For 20 films with (100) faces that contain tin, the mean nearest-neighbour distance and work function have been calculated with PBEsol, using GPAW. The results are collected in the table below.

```json
[
  {"crystal": "Li2Sn5(100)", "crystal structure": "P4/mbm", "film": "15.3 Å", "mean nearest-neighbour distance (Å)": 2.974, "work function (eV)": 3.789},
  {"crystal": "Sn(100)", "crystal structure": "I4_1/amd", "film": "11.7 Å", "mean nearest-neighbour distance (Å)": 2.971, "work function (eV)": 4.082},
  {"crystal": "Al3Sn(100)", "crystal structure": "I4/mmm", "film": "10.6 Å", "mean nearest-neighbour distance (Å)": 2.946, "work function (eV)": 4.191},
  {"crystal": "InAg3Sn2(100)", "crystal structure": "–", "film": "7 Å, Sn at the surface", "mean nearest-neighbour distance (Å)": 2.877, "work function (eV)": 4.319},
  {"crystal": "GaSn2Pb2(100)", "crystal structure": "P2/c", "film": "12.2 Å", "mean nearest-neighbour distance (Å)": 2.862, "work function (eV)": 3.849},
  {"crystal": "BaZn2Sn2(100)", "crystal structure": "P4/nmm", "film": "9.5 Å", "mean nearest-neighbour distance (Å)": 2.858, "work function (eV)": 3.609},
  {"crystal": "Tl2NiSnTe4(100)", "crystal structure": "I-42m", "film": "4.2 Å", "mean nearest-neighbour distance (Å)": 2.745, "work function (eV)": 4.620},
  {"crystal": "Na2AlSi2Sn(100)", "crystal structure": "–", "film": "8 Å, Sn at the surface", "mean nearest-neighbour distance (Å)": 2.719, "work function (eV)": 3.645},
  {"crystal": "CuAu3Sn4(100)", "crystal structure": "C2/m", "film": "16.2 Å", "mean nearest-neighbour distance (Å)": 2.672, "work function (eV)": 4.597},
  {"crystal": "Cu2AuSn(100)", "crystal structure": "Ama2", "film": "6.5 Å", "mean nearest-neighbour distance (Å)": 2.636, "work function (eV)": 4.648},
  {"crystal": "InCuAgSn(100)", "crystal structure": "Pmn2_1", "film": "4.1 Å", "mean nearest-neighbour distance (Å)": 2.605, "work function (eV)": 4.303},
  {"crystal": "Rh2Sn(100)", "crystal structure": "Pnma", "film": "5.5 Å", "mean nearest-neighbour distance (Å)": 2.603, "work function (eV)": 4.347},
  {"crystal": "InSn2P3(100)", "crystal structure": "–", "film": "12 Å, In at the surface", "mean nearest-neighbour distance (Å)": 2.600, "work function (eV)": 4.555},
  {"crystal": "InCu2Au2Sn(100)", "crystal structure": "I4mm", "film": "4.0 Å", "mean nearest-neighbour distance (Å)": 2.597, "work function (eV)": 4.377},
  {"crystal": "SnP(100)", "crystal structure": "I4mm", "film": "7.6 Å", "mean nearest-neighbour distance (Å)": 2.584, "work function (eV)": 4.651},
  {"crystal": "CuAgSn(100)", "crystal structure": "I4/mmm", "film": "4.1 Å", "mean nearest-neighbour distance (Å)": 2.572, "work function (eV)": 4.340},
  {"crystal": "CoAg2Sn(100)", "crystal structure": "P4/nmm", "film": "4.1 Å", "mean nearest-neighbour distance (Å)": 2.571, "work function (eV)": 4.383},
  {"crystal": "Mn2CuSn(100)", "crystal structure": "Ama2", "film": "8.6 Å", "mean nearest-neighbour distance (Å)": 2.557, "work function (eV)": 4.476},
  {"crystal": "GeSn2P3(100)", "crystal structure": "–", "film": "12 Å, Ge at the surface", "mean nearest-neighbour distance (Å)": 2.502, "work function (eV)": 5.077},
  {"crystal": "Si3Sn2C(100)", "crystal structure": "Imm2", "film": "11.2 Å", "mean nearest-neighbour distance (Å)": 2.141, "work function (eV)": 4.643}
]
```

Among all entries, the work function is largest for GeSn2P3(100), with 5.077 eV, and smallest for BaZn2Sn2(100), with 3.609 eV. Crystals with a larger mean nearest-neighbour distance tend to have a smaller work function, although the relation is not strict.

The comparison of Tl2NiSnTe4(100) with CuAgSn(100) runs against this tendency. Although the mean nearest-neighbour distance of Tl2NiSnTe4(100) is larger, at 2.745 Å compared with 2.572 Å, its work function of 4.620 eV is larger than the 4.340 eV of CuAgSn(100). For the 3 entries that contain phosphorus, the mean work function amounts to 4.761 eV, as against 4.248 eV for the remainder.